Density and mean nearest-neighbour distance for a set of elemental crystals

The table lists the density and mean nearest-neighbour distance of 9 elemental crystals, calculated with PBEsol in ABINIT.

```
crystal	density (g/cm³)	mean nearest-neighbour distance (Å)
Sb (fcc)	7.714	3.334
Tc (hcp)	11.618	2.686
Co (fcc)	9.371	2.453
Pb (bcc)	11.515	3.386
Ca (hcp)	1.633	3.852
Sn (Cmcm)	5.233	2.815
Cd (hcp)	8.821	2.940
In (bcc)	7.364	3.228
V (Pm-3n)	6.401	2.434
```

The highest density belongs to Tc, at 11.618 g/cm³, and the lowest density to Ca, at 1.633 g/cm³. The mean nearest-neighbour distance gives no clear guide to the density here.